# Crystals of two elements compared by minimum direct gap and volume per atom

Calculations with r2SCAN+D4 in VASP provided the minimum direct gap and volume per atom of 10 crystals of two elements, which are summarized in the table below.

| crystal | minimum direct gap (eV) | volume per atom (Å³) |
|---|---|---|
| LiCl (zinc blende) | 6.8 | 20.2 |
| LuF3 (ReO3 type) | 6.6 | 19.5 |
| BeBr2 (Ibam) | 6.2 | 26.8 |
| BeI2 (Ibam) | 4.7 | 35.1 |
| LiN3 (R-3m) | 4.5 | 10.7 |
| MgTe (wurtzite) | 3.2 | 33.4 |
| BSb (zinc blende) | 2.9 | 18.0 |
| Rb2Se (antifluorite) | 2.5 | 43.1 |
| LuN (rock salt) | 1.2 | 13.1 |
| HgSe (P3_121) | 1.1 | 26.8 |

No clear connection between the volume per atom and the minimum direct gap can be seen in these data. At the upper end of the volume per atom column stands Rb2Se with 43.1 Å³. At the lower end stands LiN3 with 10.7 Å³.